# Calculated band gap and formation energy for crystals of space group P6_3/mmc that contain rhenium

Calculated data: band gap and formation energy of 8 crystals of space group P6_3/mmc that contain rhenium. Method: PBE. Program: CP2K 2026.2. The column for mean atomic mass is not computed. It is taken from the chemical formula.

| crystal | band gap (eV) | mean atomic mass (u) | formation energy (eV/atom) |
|---|---|---|---|
| Rh3Re | 0.0 | 124 | -0.080 |
| Mg3ReH7 | 2.9 | 24 | -0.222 |
| Zr2VRe3 | 0.0 | 132 | -0.364 |
| Ba3ReH7 | 0.4 | 55 | -0.370 |
| Sr3ReH7 | 0.9 | 41 | -0.415 |
| Hf2VRe3 | 0.0 | 161 | -0.421 |
| ReB2 | 0.0 | 69 | -0.445 |
| Ca3ReH7 | 1.4 | 28 | -0.465 |

The band gap mostly runs against the mean atomic mass. A higher mean atomic mass tends to mean a smaller band gap. The 4 crystals that contain hydrogen have a mean band gap of 1.4 eV. The others have a mean band gap of 0.0 eV. PBE usually gives band gaps below the measured values.